### Formation energies of crystals of space group P2/m

For 10 crystals of space group P2/m, I ran PBEsol calculations in Quantum ESPRESSO 7.5 and collected the formation energies in the table below. The calculations do not produce the mean atomic mass. It is taken from the formula.

| crystal | mean atomic mass (u) | formation energy (eV/atom) |
|---|---|---|
| MnCr3Se4 | 65.85 | -0.27 |
| Cu7AuO4 | 58.82 | -0.33 |
| Co2NiRuSi8 | 41.86 | -0.48 |
| LiCu7O4 | 42.98 | -0.57 |
| Al3CoNi2 | 42.88 | -0.62 |
| Na4ScNbN4 | 28.59 | -0.64 |
| Ti6P5C | 37.84 | -1.10 |
| AlIn3Cu4O8 | 47.10 | -1.37 |
| CaY2Te4 | 104.04 | -1.47 |
| LiAgF | 44.60 | -1.52 |

Of all entries, MnCr3Se4 has the highest formation energy (-0.27 eV/atom), while the formation energy of LiAgF is lowest (-1.52 eV/atom). The formation energy does not follow the mean atomic mass in any clear way across these crystals.